Using CP2K 2026.2 with PBE, the band gaps were calculated for 10 crystals of space group Fm-3m. The table shows the results. Before these calculations, the structures had been relaxed with another method, r2SCAN. Mean atomic masses come straight from the formula, not from the calculations.

| crystal | mean atomic mass (u) | band gap (eV) |
|---|---|---|
| SrV2O6 | 32 | 0.000 |
| Cs2PtI6 | 136 | 0.520 |
| ScTaGe2O6 | 47 | 1.566 |
| SrTi2PbO6 | 49 | 1.870 |
| Sr2TiPbO6 | 53 | 1.895 |
| Ba2MgTeO6 | 52 | 2.060 |
| Sr2HfPbO6 | 66 | 2.653 |
| ScPb2SbO6 | 68 | 2.665 |
| Sr2ZrPbO6 | 57 | 2.693 |
| NaLaZr2O6 | 44 | 2.799 |

The mean atomic mass and the band gap show no clear relation in this table. Splitting the table, the 5 crystals that contain lead give a mean band gap of 2.355 eV and the remaining ones 1.389 eV.